The table covers 14 crystals that contain indium. Its columns give the bulk modulus and density, computed with MACE-MPA-0 in MACE.

```
crystal             bulk modulus (GPa)  density (g/cm³)
In3NiAg (P3m1)                      71              8.2
GaInN2 (R-3m)                      185              7.8
Ga3InN4 (Cm)                       141              6.2
AlGaIn2O6 (Pm)                     167              6.0
Ti3InC (Pm-3m)                     122              5.9
MgIn2SnO6 (P-6m2)                  139              5.9
In3BiAsP (Imm2)                     49              5.8
ScInO3 (Cc)                        151              5.6
Ga2In2Sb3N (R3m)                    50              5.6
GaIn2Sb2As (P3m1)                   46              5.4
Ga3InAs4 (P-43m)                    56              5.1
AlInAs2 (R3m)                       62              4.6
Al3In3As4P2 (C222)                  69              4.3
Na10In2Se3S5 (P1)                   23              2.8
```

Compare the density with the bulk modulus. In most cases the crystal whose density is higher also has the higher bulk modulus. Compare In3NiAg and ScInO3. In3NiAg has the higher density, 8.2 g/cm³ against 5.6 g/cm³. But its bulk modulus, 71 GPa, is lower than the 151 GPa of ScInO3. 3 crystals in the table contain oxygen. Their mean bulk modulus is 152 GPa. The rest average 79 GPa.